The table covers 6 point defects in crystals that contain gallium. For each one it lists the gap between filled and empty levels, defect formation energy and maximum shift of a host atom, as calculated in Quantum ESPRESSO with PBE.

```
crystal    crystal structure                                                                 defect  gap between filled and empty levels (eV)  defect formation energy (eV)  max. shift of a host atom (Å)
Al2GaInO6                 Cm                      Ga-on-Al antisite (4-fold site), cell of 30 atoms                                     2.460                          2.71                          0.094
YScGaN3                 P3m1                                     Y-on-Ga antisite, cell of 24 atoms                                     0.509                         -2.55                          0.099
GaAlP2                 P-4m2                                     P-on-Al antisite, cell of 32 atoms                                     0.300                          3.13                          0.052
AlGaIn2N4              I-42m                                            N vacancy, cell of 31 atoms                                     0.000                          2.30                          0.183
Ga2CdO4               spinel                                       H interstitial, cell of 29 atoms                                     0.000                          1.41                          0.444
GaN                 wurtzite  N vacancy, +3.6% biaxial strain in the (0001) plane, cell of 35 atoms                                     0.000                          3.39                          0.143
```

Here maximum shift of a host atom and gap between filled and empty levels tend to go in opposite directions: where the maximum shift of a host atom is larger, the gap between filled and empty levels is mostly smaller. The Ga-on-Al antisite in Al2GaInO6 and the P-on-Al antisite in GaAlP2 run against this: the Ga-on-Al antisite in Al2GaInO6 has the larger maximum shift of a host atom (0.094 Å against 0.052 Å), yet its gap between filled and empty levels is larger (2.460 eV against 0.300 eV).

Each defect is taken as neutral, and any atom added or removed is exchanged with the pure element.